Summary of shear modulus and elastic constant C11 for crystals of space group Pm-3m

The shear modulus and elastic constant C11 of 8 crystals of space group Pm-3m were calculated with SIESTA at the vdW-DF-cx level and are collected in the table.

```
crystal,shear modulus (GPa),C11 (GPa)
Ba3PbO,28,77
Sr3PbO,40,96
Ca3PbO,50,116
Sn,16,126
MgSc3C,50,132
S,18,144
Sc3CdC,52,145
Si,30,208
```

Across these crystals, the elastic constant C11 shows no clear trend with the shear modulus. At the top end, Sc3CdC reaches a shear modulus of 52 GPa, and at the bottom end Sn has 16 GPa.